This table collects 10 crystals of space group P2_1/c. Their band gap and density were calculated with the unnamed code at the r2SCAN level. Keep in mind that the mean atomic mass comes from the chemical formula, not from the calculations.

```
crystal    mean atomic mass (u)  band gap (eV)  density (g/cm³)
TaInSe2S2                 86.31           0.00            6.596
CoPdGe2                   77.65           0.00            8.959
SnO2                      50.24           1.11            6.008
Sb2O5                     46.22           1.04            6.706
NbRuO4                    43.00           0.00            6.537
Ca2SnO4                   37.55           3.16            4.108
Ca2GeO4                   30.97           4.69            3.609
MgSc2GeO6                 28.28           5.02            4.711
Ca2SiO4                   24.61           5.46            3.036
CaMgO4                    21.40           4.16            3.208
```

Of all entries, Ca2SiO4 has the lowest density and CoPdGe2 the highest, at 3.036 g/cm³ and 8.959 g/cm³ respectively. Looking at mean atomic mass and density side by side, most crystals with a higher mean atomic mass also show a higher density. An example that goes the other way: the mean atomic mass of TaInSe2S2 (86.31 u) is higher than that of CoPdGe2 (77.65 u), and still TaInSe2S2 has a lower density, 6.596 g/cm³ compared with 8.959 g/cm³. The atoms in TaInSe2S2 take up 21.7 Å³ each and those in CoPdGe2 take up 14.4 Å³. That difference is what makes TaInSe2S2 less dense, even with its heavier atoms.